The table below lists the band gap and mean nearest-neighbour distance of 10 films with (110) faces that contain selenium, as calculated with r2SCAN in VASP 6.6.1.

| crystal | crystal structure | film | band gap (eV) | mean nearest-neighbour distance (Å) |
|---|---|---|---|---|
| Cd3SeS2(110) | Cmc2_1 | 18.8 Å | 1.8 | 2.5425 |
| CaSe(110) | rock salt | 10.4 Å | 2.1 | 2.9018 |
| Hg3TeSe2(110) | – | 7 Å, Se at the surface | 0.7 | 2.7067 |
| CdSe(110) | zinc blende | 8.6 Å | 1.8 | 2.6053 |
| BeSe(110) | zinc blende | 3.6 Å | 4.0 | 2.1296 |
| PbSe(110) | rock salt | 13.2 Å | 1.2 | 2.8826 |
| LiGaSe2(110) | I-42d | 10.4 Å | 2.8 | 2.3995 |
| GaCuSe2(110) | I-42d | 3.9 Å | 2.3 | 2.3404 |
| LaSe(110) | rock salt | 10.6 Å | 0.0 | 2.9861 |
| Pb2TeSe(110) | P4mm | 9.5 Å | 0.9 | 2.9430 |

At the extremes of the table are BeSe(110), whose band gap of 4.0 eV is the largest band gap listed, and LaSe(110), whose band gap of 0.0 eV is the smallest band gap. The table shows a broad inverse tendency: where the band gap is larger, the mean nearest-neighbour distance is usually smaller. CaSe(110) departs from this trend. Its band gap is larger than that of Hg3TeSe2(110) (2.1 eV against 0.7 eV), yet its mean nearest-neighbour distance is larger (2.9018 Å against 2.7067 Å).